Here I report calculated surface energy, mean nearest-neighbour distance and work function for 7 films with (100) faces. All values come from PBEsol calculations carried out in VASP.

<table>
<tr><th>crystal</th><th>crystal structure</th><th>film</th><th>surface energy (J/m²)</th><th>mean nearest-neighbour distance (Å)</th><th>work function (eV)</th></tr>
<tr><td>NaYBi(100)</td><td>I4/mmm</td><td>9.6 Å</td><td>0.65</td><td>3.1343</td><td>3.33</td></tr>
<tr><td>Al5Cd2(100)</td><td>I4/mmm</td><td>5.9 Å</td><td>0.79</td><td>2.7572</td><td>4.01</td></tr>
<tr><td>LiAg3(100)</td><td>I4/mmm</td><td>6.0 Å</td><td>0.99</td><td>2.7704</td><td>4.07</td></tr>
<tr><td>MgGaN(100)</td><td>P4/nmm</td><td>7.9 Å</td><td>1.51</td><td>1.9284</td><td>3.74</td></tr>
<tr><td>Zr2InNi2(100)</td><td>P4/mbm</td><td>3.6 Å</td><td>2.06</td><td>2.5164</td><td>3.68</td></tr>
<tr><td>Ni3Cu4(100)</td><td>C2/m</td><td>8.2 Å</td><td>2.11</td><td>2.4222</td><td>4.78</td></tr>
<tr><td>FeCo(100)</td><td>Cmmm</td><td>8.3 Å</td><td>2.88</td><td>2.3596</td><td>4.21</td></tr>
</table>

Crystals with a larger mean nearest-neighbour distance tend to have a lower surface energy. Compare Ni3Cu4(100) and MgGaN(100). The mean nearest-neighbour distance of Ni3Cu4(100) is larger (2.4222 Å against 1.9284 Å), but its surface energy is higher (2.11 J/m² against 1.51 J/m²), contrary to the tendency. I find the largest mean nearest-neighbour distance for NaYBi(100) and the smallest for MgGaN(100), at 3.1343 Å and 1.9284 Å respectively.